# Formation energy, density and volume per atom of crystals that contain germanium

The table lists the formation energy, density and volume per atom of 18 crystals that contain germanium, calculated with PBE in VASP 6.6.1. It should be kept in mind that these calculations do not decide whether all of the crystals can be made, and that some exist only on paper.

| crystal | structure | formation energy (eV/atom) | density (g/cm³) | volume per atom (Å³) |
|---|---|---|---|---|
| ZrHfGe2O8 | Cmm2 | −2.4657 | 6.6 | 11.32 |
| Ge5C7 | P3m1 | 0.7559 | 5.2 | 11.82 |
| Si5Ge7N16 | P1 | −0.4828 | 4.4 | 11.84 |
| TiCd2GeO6 | R3 | −1.8374 | 6.1 | 12.08 |
| Ti6CrGeC4 | P-6m2 | −0.6935 | 5.2 | 12.32 |
| NbSi4Ge2C3 | P3m1 | 0.1037 | 4.6 | 14.09 |
| V6GeSn | Pm-3 | −0.1858 | 7.2 | 14.41 |
| ZnIn4GeN6 | Cm | 0.0326 | 6.5 | 14.54 |
| NbMoSi2Ge2 | F222 | −0.2844 | 7.1 | 15.16 |
| Pd2SiGe | P2_1/m | −0.4894 | 8.2 | 15.84 |
| TiGe2O6 | C2 | −2.0918 | 3.3 | 16.10 |
| SiGeO4 | P6_3 | −2.1818 | 2.7 | 17.03 |
| Ti3SiGe2 | P6_3/mmc | −0.4495 | 5.1 | 17.33 |
| SiGeSn2O8 | P1 | −1.7436 | 3.2 | 19.92 |
| WGe2O6 | C222 | −1.5134 | 3.8 | 20.61 |
| Si3Ge5 | Cm | 0.0328 | 4.2 | 22.34 |
| BaNaZn2Ge2 | P-6m2 | −0.2543 | 5.0 | 24.19 |
| AuGe2Pb2 | Aea2 | 0.0559 | 10.1 | 24.82 |

In this table, the volume per atom and the density show no clear relation. The relation used here is that density equals mean atomic mass over volume per atom. Expressed in u and Å³, this ratio becomes a density in g/cm³ after multiplication by 1.6605. Highest value of volume per atom: AuGe2Pb2, 24.82 Å³. Lowest value: ZrHfGe2O8, 11.32 Å³. Pd2SiGe and TiGe2O6 have nearly the same volume per atom (15.84 Å³ and 16.10 Å³) but clearly different values of density (8.2 g/cm³ and 3.3 g/cm³).